Table of minimum direct gap, surface energy and electron affinity, films that contain carbon

Calculations with PBE in Quantum ESPRESSO 7.5 were carried out for 12 films that contain carbon. The table gives the resulting minimum direct gap, surface energy and electron affinity.

| crystal | crystal structure | film | minimum direct gap (eV) | surface energy (J/m²) | electron affinity (eV) |
|---|---|---|---|---|---|
| ZrSiC2(010) | Pmc2_1 | 6.2 Å | 0.5 | 1.817 | 3.46 |
| SiC2(11-20) | P3m1 | 5.9 Å | 0.5 | 1.327 | 4.68 |
| SiC(11-20) | P-6m2 | 7.7 Å | 1.0 | 1.772 | 4.34 |
| SiSnC2(10-10) | P6_3mc | 5.8 Å | 0.5 | 1.494 | 4.21 |
| Si5C(11-20) | P3m1 | 3.6 Å | 0.8 | 0.675 | 4.41 |
| VTlC2(11-20) | R3m | 7.0 Å | 0.5 | -0.576 | 3.51 |
| Si2GeC(100) | Pmn2_1 | 8.6 Å | 0.8 | 0.984 | 4.35 |
| PbCO3(010) | Pnma | 10.5 Å | 3.4 | 0.312 | 3.28 |
| TiSiC2(10-10) | P6_3mc | 5.6 Å | 1.0 | 1.765 | 4.16 |
| Al2Ga2C3(11-20) | R-3m | 5.0 Å | 0.5 | 1.658 | 4.42 |
| Si2GeSnC2(010) | Cm | 7.0 Å | 0.5 | 1.132 | 4.46 |
| KCaCO3F(11-20) | P-6m2 | 5.2 Å | 3.9 | 0.407 | 1.72 |

The table does not suggest any clear connection between the minimum direct gap and the surface energy. Averaged over the 8 crystals that contain silicon, the surface energy is 1.371 J/m². For the others the average is 0.450 J/m². Of the crystals in the table, ZrSiC2(010) has the highest surface energy (1.817 J/m²) and VTlC2(11-20) the lowest (-0.576 J/m²).